**Band gaps of crystals with the half-Heusler structure that contain arsenic**

Calculations with HSE06, performed in VASP, provide the band gaps of the 8 crystals with the half-Heusler structure that contain arsenic gathered in the following table. Structural relaxation had been carried out beforehand with PBEsol, and these structures were used without change. Note that the mean atomic mass is determined by the composition, not by the calculations.

```
crystal,mean atomic mass (u),band gap (eV)
CaAuAs,103.99,0.00
LiHgAs,94.15,0.00
ZrCoAs,75.03,1.88
MgAgAs,69.03,0.00
LiCdAs,64.76,0.80
TiCoAs,60.57,1.80
LiZnAs,49.08,1.67
LiMgAs,35.39,1.96
```

Crystals with a larger band gap tend to have a lower mean atomic mass. An example of an exception is provided by ZrCoAs and LiCdAs. The band gap is larger for ZrCoAs (1.88 eV) than for LiCdAs (0.80 eV), but the mean atomic mass is higher for ZrCoAs, at 75.03 u against 64.76 u. In the sequence LiZnAs 1.67 eV, LiCdAs 0.80 eV, LiHgAs 0.00 eV, where only one element changes down a group, each step brings a decrease in band gap.